### Exercise: comparing shear modulus, minimum optical phonon frequency and longitudinal speed of sound across crystals of space group Pmm2

Here are 10 crystals of space group Pmm2 together with their shear modulus, minimum optical phonon frequency and longitudinal speed of sound. These values are calculated, not measured: the method is EAM, and the program is LAMMPS 22 Jul 2025.

```
crystal      shear modulus (GPa)  min. optical phonon at Γ (cm⁻¹)  longitudinal speed of sound (km/s)
AgPtMo2                     31.9                               53                               3.836
TiAlAg6                     30.5                               67                               4.043
FeCo2Ni                     56.3                              116                               5.257
CoAg3                       40.0                               80                               4.104
NiCu5AgPt                   37.3                               90                               3.820
FeCo2Pd                     47.4                              102                               4.914
CoCuAg2                     33.8                               84                               4.234
Co2Ni6Pd3Pt                 56.7                               76                               4.777
FeCo2Pt                     44.6                               97                               4.462
Fe3Co4Ni5                   61.4                              105                               5.294
```

- There is a clear tendency here: where the longitudinal speed of sound is higher, the shear modulus is usually higher too.
- An exception appears with TiAlAg6 and NiCu5AgPt. Although TiAlAg6 has the higher longitudinal speed of sound (4.043 km/s against 3.820 km/s), its shear modulus of 30.5 GPa is lower than the 37.3 GPa of NiCu5AgPt.
- A simple case is FeCo2Ni 5.257 km/s, FeCo2Pd 4.914 km/s, FeCo2Pt 4.462 km/s. Moving down the group, the longitudinal speed of sound decreases at every step.
- The 5 crystals that contain silver have a mean longitudinal speed of sound of 4.007 km/s. For the others, the mean is 4.941 km/s.